The table below collects the transverse speed of sound and maximum zone-centre phonon frequency without LO shift of 12 crystals of space group P4/mmm, all of which were calculated at the PBEsol level with VASP 6.6.1. Whether all of these crystals can be made is not something calculations of this kind can settle, and some of them exist only on paper.

```
crystal     transverse speed of sound (km/s)  max. phonon at Γ, no LO shift (cm⁻¹)
LuIn2Si                                  1.9                                203.11
Ba2HfTiO6                                3.9                                759.72
CaLi4Se2I2                               1.8                                434.90
TiMoC2                                   5.6                                634.82
YSc2AlN4                                 5.5                                775.36
KLaTi2O6                                 4.5                                736.25
NiIrSi4                                  2.7                                424.73
CaCdF4                                   2.7                                388.75
NiAu2Sn                                  1.3                                160.86
CsRbF2                                   1.7                                160.67
AlCuPt2                                  2.5                                264.37
CsNaF2                                   1.9                                253.17
```

The highest maximum zone-centre phonon frequency without LO shift in the set belongs to YSc2AlN4 (775.36 cm⁻¹), and the lowest to CsRbF2 (160.67 cm⁻¹). In most of these crystals a higher transverse speed of sound is matched by a higher maximum zone-centre phonon frequency without LO shift, although this holds as a tendency rather than a rule. One pair that goes against it is AlCuPt2 and CaLi4Se2I2. Although AlCuPt2 has the higher transverse speed of sound, 2.5 km/s compared with 1.8 km/s, its maximum zone-centre phonon frequency without LO shift of 264.37 cm⁻¹ is lower than the 434.90 cm⁻¹ of CaLi4Se2I2.